# Density, formation energy and mean nearest-neighbour distance of crystals of three elements

Below are the density, formation energy and mean nearest-neighbour distance of 10 crystals of three elements. None of these numbers are measured. They come from PBEsol calculations done in VASP 6.6.1.

```
crystal             density (g/cm³)  formation energy (eV/atom)  mean nearest-neighbour distance (Å)
CsBaI3 (Pnma)                  4.48                       -1.89                                3.494
Sc2TeSe (R-3m)                 5.59                       -1.44                                2.736
HgBiS2 (P3m1)                  7.18                       -0.02                                2.576
GaCu2Ir (Heusler)             12.63                        0.02                                2.552
Cd3HgS4 (P3m1)                 5.53                       -0.51                                2.530
Pt4SiGe (P-6)                 16.48                       -0.52                                2.464
Zr2Hf3O10 (I4/mmm)             9.12                       -3.58                                2.178
SnPb5O8 (P4_22_12)             8.45                       -1.27                                2.139
NbVC2 (R3m)                    5.61                        0.10                                1.971
TiW3O8 (P2/m)                  9.24                       -2.23                                1.967
```

I could not see any consistent connection between the mean nearest-neighbour distances and the formation energies in this set. The formation energy is highest for NbVC2, with 0.10 eV/atom, and lowest for Zr2Hf3O10, with -3.58 eV/atom.